## Calculated band gap and minimum optical phonon frequency for crystals of two elements

For 9 crystals of two elements, band gap and minimum optical phonon frequency were calculated with LDA using Quantum ESPRESSO 7.5. The results are given below.

```
crystal   structure  band gap (eV)  min. optical phonon at Γ (cm⁻¹)
ZrO2         P2_1/c          3.620                              118
SnO2       P4_2/mnm          1.105                              103
OsP2           Pnnm          0.788                              157
OsSi          P2_13          0.491                              123
CdO        P4_2/mnm          0.000                               20
TaO           Pm-3m          0.000                              120
PtSn      NiAs type          0.000                               79
SiGe3         P-3m1          0.000                               51
ZrAl3    Cu3Au type          0.000                              216
```

The largest value of minimum optical phonon frequency is found for ZrAl3, the smallest for CdO. The two values are 216 cm⁻¹ and 20 cm⁻¹. From these data, no systematic connection between minimum optical phonon frequency and band gap can be stated. The minimum optical phonon frequency is almost equal for ZrO2 (118 cm⁻¹) and TaO (120 cm⁻¹). The band gap, however, differs clearly: 3.620 eV against 0.000 eV.